Mean nearest-neighbour distance and surface energy for films that contain arsenic

Listed here are 8 films that contain arsenic with their mean nearest-neighbour distance and surface energy. All values were calculated with SevenNet-0 in SevenNet.

```
crystal           crystal structure   film  mean nearest-neighbour distance (Å)  surface energy (J/m²)
MnCoAs2(100)                 Pmn2_1  5.2 Å                                 2.30                    1.2
Ga2AsP(11-20)                   R3m  7.8 Å                                 2.37                    0.6
IrAs2(001)                   P2_1/c  8.5 Å                                 2.43                    0.9
CeNiAs(11-20)              P6_3/mmc  4.0 Å                                 2.44                    1.1
GaIn2As2P(11-20)               P3m1  8.4 Å                                 2.51                    0.5
Ga4Sb3As(010)                    Cm  6.4 Å                                 2.56                    0.4
BaCu2As2(101)                I4/mmm  3.9 Å                                 2.57                    0.5
In3Sb2As(11-20)               P-3m1  8.2 Å                                 2.86                    0.2
```

On the whole, the surface energy runs against the mean nearest-neighbour distance, with a larger mean nearest-neighbour distance usually accompanied by a lower surface energy. One case against the tendency: CeNiAs(11-20), with a larger mean nearest-neighbour distance than Ga2AsP(11-20) (2.44 Å against 2.37 Å), has a surface energy of 1.1 J/m², which is higher than the 0.6 J/m² of Ga2AsP(11-20). Of all entries, In3Sb2As(11-20) has the largest mean nearest-neighbour distance (2.86 Å) and MnCoAs2(100) the smallest (2.30 Å).